This table gives change in volume per atom and distance to the site's neighbours for 10 point defects in crystals that contain zirconium. None of these values are measured. They come from PBEsol calculations carried out in VASP 6.6.1.

| crystal | crystal structure | defect | change in volume (%) | mean distance to neighbours (Å) |
|---|---|---|---|---|
| Zr2TiPb3O9 | Pm | 11.1% P | 7.77 | 2.770 |
| Zr2N | P4_2/mnm | S-doped, cell of 24 atoms | 3.56 | 2.423 |
| Zr3HfC3N | R3m | Na-doped, cell of 32 atoms | 0.48 | 2.397 |
| ZrHfTiN3 | P3m1 | P-doped, cell of 24 atoms | 4.62 | 2.393 |
| ZrHf4N5 | I4/mmm | 12.5% Sn | 2.22 | 2.289 |
| Zr2TiN3 | P2/m | 12.5% Nb | -1.13 | 2.210 |
| ZrTiN2 | R-3m | 14.3% V | -0.56 | 2.146 |
| Ba2ZrTiO6 | Fm-3m | Sb-doped, cell of 40 atoms | -0.17 | 2.067 |
| Zr3HfO8 | Amm2 | Ti-doped, cell of 24 atoms | -1.63 | 1.878 |
| ZrHfSi2O8 | I-4m2 | 16.7% Ga | 1.86 | 1.794 |

The distance to the site's neighbours ranges from 1.794 Å for ZrHfSi2O8 with 16.7% Ga to 2.770 Å for Zr2TiPb3O9 with 11.1% P. The change in volume per atom and the distance to the site's neighbours tend to go together in this table: a larger change in volume per atom usually comes with a larger distance to the site's neighbours. The trend does not hold for ZrHfSi2O8 with 16.7% Ga and Zr2TiN3 with 12.5% Nb. The change in volume per atom is 1.86 % for ZrHfSi2O8 with 16.7% Ga and -1.13 % for Zr2TiN3 with 12.5% Nb, while the distance to the site's neighbours is 1.794 Å and 2.210 Å respectively, so the distance to the site's neighbours of ZrHfSi2O8 with 16.7% Ga is smaller.